### Density, formation energy and volume per atom for a set of crystals of two elements

Here are calculated values for 19 crystals of two elements, covering density, formation energy and volume per atom, obtained with PET-OMat-S using UPET.

| crystal | structure | density (g/cm³) | formation energy (eV/atom) | volume per atom (Å³) |
|---|---|---|---|---|
| AlNi4 | I4/m | 7.8 | -0.3236 | 11.16 |
| RhSn | P2_13 | 10.4 | -0.4485 | 17.61 |
| Li3Mg2 | C2/m | 1.1 | -0.0358 | 20.67 |
| AlAg | WC type | 6.7 | -0.0574 | 16.83 |
| V3Ni | Pm-3n | 6.9 | -0.1628 | 12.68 |
| NiSe | R3m | 7.1 | -0.2731 | 16.09 |
| MnPd | C2/m | 8.8 | -0.1466 | 15.29 |
| NiCu | Cmmm | 9.0 | 0.0612 | 11.25 |
| MnRh | P4/mmm | 10.5 | -0.0767 | 12.48 |
| TiMo | Cmme | 7.3 | -0.0220 | 16.31 |
| MnPt7 | Cmmm | 19.2 | -0.1870 | 15.38 |
| Mo3Sn | P6_3/mmc | 9.8 | 0.1646 | 17.23 |
| RbBi2 | cubic Laves | 7.3 | -0.2940 | 38.01 |
| LuPd2 | I4/mmm | 11.7 | -0.8407 | 18.41 |
| BaH2 | fluorite | 3.6 | -0.4888 | 21.33 |
| GaPt3 | Cu3Au type | 17.8 | -0.4369 | 15.29 |
| Al3Ni | Pnma | 3.9 | -0.3995 | 14.68 |
| Si5Sn7 | P3m1 | 4.6 | 0.1721 | 29.32 |
| AlCu | R-3m | 5.5 | -0.1347 | 13.61 |

RbBi2 has the largest volume per atom in the table at 38.01 Å³, while AlNi4 has the smallest at 11.16 Å³. Comparing the density with the volume per atom row by row, no consistent pattern shows up. The relation used here is that density is the mean atomic mass per atom divided by the volume per atom, with u and Å³ giving g/cm³ after multiplying by 1.6605. Splitting the table, the 5 crystals that contain nickel come to a mean volume per atom of 13.17 Å³, and the others to 19.13 Å³.